# Calculated shear modulus, elastic constant C11 and maximum zone-centre phonon frequency without LO shift for crystals of space group P-3m1

Below you will find 11 crystals of space group P-3m1, each with its shear modulus, elastic constant C11 and maximum zone-centre phonon frequency without LO shift as calculated in the unnamed plane-wave code with PBE.

| crystal | shear modulus (GPa) | C11 (GPa) | max. phonon at Γ, no LO shift (cm⁻¹) |
|---|---|---|---|
| HfMoN2 | 190 | 465.7 | 540.5 |
| Hg2PbSe2S | 16 | 78.4 | 169.2 |
| AuRhSn2 | 33 | 132.9 | 194.2 |
| Ag3Br2F | 7 | 59.5 | 169.3 |
| Mn3CdTe4 | 14 | 73.5 | 160.1 |
| WMo3N4 | 213 | 611.8 | 580.9 |
| Ag3IBr2 | 9 | 49.6 | 114.9 |
| Fe2Ni9Pt | 93 | 349.1 | 278.8 |
| Ti3Ta3Cu2Ru4 | 67 | 312.6 | 236.7 |
| Ba3ZrSn2O9 | 88 | 257.6 | 737.4 |
| MgSnPb4Te6 | 22 | 66.2 | 191.0 |

Of the crystals in the table, Ba3ZrSn2O9 has the highest maximum zone-centre phonon frequency without LO shift (737.4 cm⁻¹) and Ag3IBr2 the lowest maximum zone-centre phonon frequency without LO shift (114.9 cm⁻¹). There is a tendency for a higher shear modulus to go with a higher maximum zone-centre phonon frequency without LO shift. It is a tendency, not a strict rule. Compare HfMoN2 with Ba3ZrSn2O9: the shear modulus is 190 GPa for HfMoN2 and 88 GPa for Ba3ZrSn2O9, so HfMoN2 has the higher shear modulus. Even so, its maximum zone-centre phonon frequency without LO shift of 540.5 cm⁻¹ is lower than the 737.4 cm⁻¹ of Ba3ZrSn2O9.